The following table gives calculated change in volume per atom, distance to the site's neighbours and density of states near the Fermi level for 7 point defects in crystals that contain platinum. The calculations used rev-vdW-DF2 and were carried out in VASP 6.6.1.

| crystal | crystal structure | defect | change in volume (%) | mean distance to neighbours (Å) | DOS within 0.4 eV of the Fermi level (states/eV per atom) |
|---|---|---|---|---|---|
| Pt3Se5S | P3m1 | 20% Sb | 1.5 | 2.6294 | 0.308 |
| HfPtSe4 | P-3m1 | 6.25% Sb | 0.0 | 2.6457 | 0.309 |
| ZrPt2Se6 | P-3m1 | I-doped, cell of 36 atoms | 1.8 | 2.7430 | 0.314 |
| Pt2Se3S | P3m1 | 8.33% Br | 1.9 | 2.6762 | 0.329 |
| NbPt2Se6 | P-3m1 | 12.5% Bi | 3.1 | 2.7916 | 0.387 |
| PtWTeS3 | P3m1 | Fe-doped, cell of 24 atoms | -1.3 | 2.5145 | 0.600 |
| Co2NiPt | Pmmm | 25% Zn | -1.4 | 2.5848 | 1.224 |

The largest change in volume per atom in the table belongs to NbPt2Se6 with 12.5% Bi, and the smallest change in volume per atom belongs to Co2NiPt with 25% Zn. In most rows, a larger distance to the site's neighbours is paired with a larger change in volume per atom. Treat this as a tendency, not a rule. When HfPtSe4 with 6.25% Sb and Pt3Se5S with 20% Sb are compared, the tendency is reversed: HfPtSe4 with 6.25% Sb has the larger distance to the site's neighbours, 2.6457 Å against 2.6294 Å, yet its change in volume per atom is smaller, 0.0 % against 1.5 %.